## Point defects in crystals that contain nitrogen: change in volume per atom and distance to the site's neighbours

The table below lists the change in volume per atom and distance to the site's neighbours of 7 point defects in crystals that contain nitrogen, which we calculate with rSCAN in GPAW.

```
crystal    crystal structure    defect  change in volume (%)  mean distance to neighbours (Å)
HfN                rock salt    25% Li                  -4.6                             2.23
ZrHfN2                 P-6m2     25% C                   2.1                             2.28
AlIn5N6                P-4m2   16.7% C                   2.2                             2.13
YScAlN3                 P3m1  16.7% Se                  10.7                             2.75
AlGa5P2N4                 Cm     25% C                   0.8                             2.04
VN                 NiAs type     25% S                  12.2                             2.34
Ti2Nb3N5               P-6m2    25% Hf                   2.0                             2.26
```

Crystals with a larger change in volume per atom mostly have a larger distance to the site's neighbours as well. The tendency does not hold for AlIn5N6 with 16.7% C and Ti2Nb3N5 with 25% Hf. With 2.2 % against 2.0 %, AlIn5N6 with 16.7% C has the larger change in volume per atom, yet its distance to the site's neighbours (2.13 Å) is smaller than that of Ti2Nb3N5 with 25% Hf (2.26 Å). The change in volume per atom ranges from -4.6 % for HfN with 25% Li to 12.2 % for VN with 25% S.